**Point defects in crystals that contain aluminium: calculated maximum shift of a host atom, density of states near the Fermi level and outward shift of the neighbours**

For 10 point defects in crystals that contain aluminium, the maximum shift of a host atom, density of states near the Fermi level and outward shift of the neighbours given below were computed with VASP at the PBE level.

```
crystal     crystal structure                                                defect  max. shift of a host atom (Å)  DOS within 0.4 eV of the Fermi level (states/eV per atom)  mean outward shift of neighbours (Å)
CaAl2GeC                 P3m1                          Ca vacancy, cell of 29 atoms                           0.22                                                      0.175                                -0.102
AlCu                      P-1  Al vacancy (next to 6 Al and 6 Cu), cell of 29 atoms                           0.15                                                      0.239                                -0.057
Al4Ni2AgRu               R-3m                          Ni vacancy, cell of 31 atoms                           0.16                                                      0.325                                -0.007
LuAl8Cu4               I4/mmm                   Al-on-Cu antisite, cell of 26 atoms                           0.07                                                      0.339                                 0.040
Al4CuRh                  I422                          Rh vacancy, cell of 23 atoms                           0.14                                                      0.417                                -0.050
Zn2AlNi3               P4/mmm                   Zn-on-Al antisite, cell of 24 atoms                           0.02                                                      0.458                                 0.013
TiAl10Mo                 P312     Ti-on-Al antisite (site 4 of 5), cell of 36 atoms                           0.03                                                      0.474                                 0.012
AlIn2P3                 P-3m1                          In vacancy, cell of 23 atoms                           0.09                                                      0.545                                 0.061
AlMo3                   Pm-3n                          Mo vacancy, cell of 31 atoms                           0.08                                                      0.577                                -0.008
Hf2Al3Cu                 R-3m                          Al vacancy, cell of 23 atoms                           0.12                                                      0.801                                -0.072
```

Of all entries, the Ca vacancy in CaAl2GeC shows the largest maximum shift of a host atom, 0.22 Å, whereas the maximum shift of a host atom of the Zn-on-Al antisite in Zn2AlNi3, 0.02 Å, is the smallest. The outward shift of the neighbours generally runs counter to the maximum shift of a host atom, being smaller in crystals whose maximum shift of a host atom is larger. A counterexample is given by the Ni vacancy in Al4Ni2AgRu and the Al vacancy in Hf2Al3Cu. With a maximum shift of a host atom of 0.16 Å, the Ni vacancy in Al4Ni2AgRu exceeds the Al vacancy in Hf2Al3Cu (0.12 Å) in this respect, but its outward shift of the neighbours, -0.007 Å, is larger than the -0.072 Å found for the Al vacancy in Hf2Al3Cu.